The 11 films that contain copper in the table were treated with PBE+D3(BJ) in VASP 6.6.1, and their work function and density of states near the Fermi level are given as calculated. Structural relaxation preceded these calculations and used PBEsol.

| crystal | crystal structure | film | work function (eV) | DOS within 0.2 eV of the Fermi level (states/eV per atom) |
|---|---|---|---|---|
| Cu2AuO6(001) | – | 7 Å, Cu at the surface | 6.758 | 1.794 |
| SrGaCu2(11-20) | R-3m | 8.5 Å | 3.542 | 0.681 |
| ZnCu(110) | CsCl type | 6.2 Å | 4.554 | 0.360 |
| CuAuSb2(10-10) | P-3m1 | 14.9 Å | 4.372 | 0.346 |
| LaCu2(10-11) | P6/mmm | 13.2 Å | 3.154 | 0.768 |
| Cu3Sn(0001) | P6_3/mmc | 8.5 Å | 4.422 | 0.282 |
| CuSe2(100) | Pnnm | 7.5 Å | 4.949 | 0.601 |
| ZnAl4Cu(100) | I422 | 9.1 Å | 4.193 | 0.391 |
| CuO(101) | P4_2/mmc | 5.0 Å | 5.569 | 0.664 |
| Ba2CuO3(010) | Immm | 6.2 Å | 3.087 | 0.443 |
| Al2Cu3(001) | C2/m | 12.7 Å | 4.206 | 0.298 |

Among these crystals, the work function is largest for Cu2AuO6(001) (6.758 eV) and smallest for Ba2CuO3(010) (3.087 eV). Between the work function and the density of states near the Fermi level of these crystals there is no clear connection. Averaged over the 3 crystals that contain oxygen, the work function is 5.138 eV, against 4.174 eV for the rest.